### Band gap and energy above the bulk for a set of sheets that contain lead

For 10 sheets that contain lead, the band gap and energy above the bulk were calculated with PBE+D3(BJ) using VASP and are given below.

| crystal | form | band gap (eV) | energy above the bulk (J/m²) |
|---|---|---|---|
| TaPbPCl | single layer | 0.00 | 0.362 |
| Al2GePbI2 | single layer | 0.00 | 0.316 |
| HfPbPN | single layer | 0.00 | 0.697 |
| ZrPbS2F2 | 3 layers | 0.00 | 1.284 |
| SiPbAs2 | single layer | 0.21 | 0.267 |
| HgPbTeSe | single layer | 0.36 | 0.325 |
| TiPbI3Cl3 | 2 layers | 1.07 | 0.197 |
| ZnPbTeSe | single layer | 1.25 | 0.330 |
| TiPbCl6 | single layer | 2.01 | 0.194 |
| SrPbI2Br2 | single layer | 2.85 | 0.160 |

Crystals with a higher energy above the bulk tend to have a smaller band gap. An exception is formed by ZnPbTeSe and SiPbAs2: ZnPbTeSe has the higher energy above the bulk (0.330 J/m² against 0.267 J/m²), yet its band gap is larger (1.25 eV against 0.21 eV).